Crystals that contain tellurium: net spin moments per atom

Using r2SCAN in the unnamed plane-wave code, I worked out the net spin moments per atom for 9 crystals that contain tellurium, and these calculated values make up the table below. Before these calculations, the structures were relaxed using a different method, PBE. The mean atomic mass in the table is not a calculated result, as it follows directly from the chemical formula.

\begin{tabular}{lrrr}
\hline
crystal & structure & mean atomic mass (u) & net moment per atom (μB) \\
\hline
ErTlTeSe & R3m & 144.55 & 0.7 \\
SmSbTe & P4/nmm & 133.24 & 1.8 \\
MoTe2 & Pa-3 & 117.05 & 0.7 \\
MnTe2 & Fd-3m & 103.38 & 1.0 \\
Cr2NiTe4 & C2/m & 96.16 & 1.0 \\
Mn3FeTe4 & C2/m & 91.38 & 0.1 \\
MgMnTe2 & P-4m2 & 83.61 & 0.0 \\
Sr2NiTeO6 & P4/mbm & 45.75 & 0.1 \\
Sr2NiTeO6 & I4/m & 45.75 & 0.2 \\
\hline
\end{tabular}

In most cases a larger net spin moment per atom goes with a higher mean atomic mass. One exception concerns MnTe2 and ErTlTeSe. The net spin moment per atom is larger for MnTe2 (1.0 μB) than for ErTlTeSe (0.7 μB), while the mean atomic mass of MnTe2, at 103.38 u, is lower than that of ErTlTeSe, at 144.55 u. Another case that does not fit is Cr2NiTe4 against MoTe2. Although Cr2NiTe4 has the larger net spin moment per atom, at 1.0 μB rather than 0.7 μB, its mean atomic mass of 96.16 u is lower than the 117.05 u calculated for MoTe2. Of the crystals in the table, SmSbTe has the largest net spin moment per atom (1.8 μB) and MgMnTe2 has the smallest net spin moment per atom (0.0 μB).